# Table of change in volume per atom and distance to the site's neighbours: point defects in crystals that contain tin

This table collects 14 point defects in crystals that contain tin. Their change in volume per atom and distance to the site's neighbours were calculated with the unnamed code at the r2SCAN level.

| crystal | crystal structure | defect | change in volume (%) | mean distance to neighbours (Å) |
|---|---|---|---|---|
| Si3Sn2 | R-3m | Al-doped, cell of 30 atoms | -1.402 | 2.548 |
| Sn5Se7 | C2/m | 20% Bi | -0.020 | 2.839 |
| SnS2 | Fd-3m | 25% Au | -2.445 | 2.506 |
| CuAu2Sn3 | P-3m1 | As-doped, cell of 36 atoms | -0.615 | 2.721 |
| SiGeSn | P3m1 | 25% B | -5.552 | 2.298 |
| SiGe2Sn | Pm | 8.33% Sb | 2.263 | 2.775 |
| Sn | diamond | Cu-doped, cell of 32 atoms | -2.191 | 2.519 |
| CdSnAs2 | I-42d | In-doped, cell of 32 atoms | 0.761 | 2.681 |
| Si2Ge13Sn | P3m1 | 7.69% In | 2.646 | 2.641 |
| Si7Ge4Sn | Cm | 7.14% P | -0.614 | 2.384 |
| Ca3SnO | Pm-3m | Bi-doped, cell of 40 atoms | 0.032 | 3.451 |
| Si13Sn | R3 | Co-doped, cell of 28 atoms | -1.501 | 2.282 |
| Si2Ge3Sn | P3m1 | In-doped, cell of 48 atoms | -0.156 | 2.567 |
| Ge3Sn | P-3m1 | In-doped, cell of 32 atoms | 1.248 | 2.700 |

At the upper end of the distance to the site's neighbours range is Bi-doped Ca3SnO, with 3.451 Å. At the lower end is Co-doped Si13Sn, with 2.282 Å. There is a general trend in the table for the change in volume per atom to be larger where the distance to the site's neighbours is larger.

The trend does not hold for Sn5Se7 with 20% Bi and Si2Ge13Sn with 7.69% In. Sn5Se7 with 20% Bi has a larger distance to the site's neighbours than Si2Ge13Sn with 7.69% In (2.839 Å and 2.641 Å). Its change in volume per atom of -0.020 % is still smaller than the 2.646 % of Si2Ge13Sn with 7.69% In. Similar distance to the site's neighbours does not guarantee similar change in volume per atom: SiGeSn with 25% B has 2.298 Å and -5.552 %, while Co-doped Si13Sn has 2.282 Å and -1.501 %.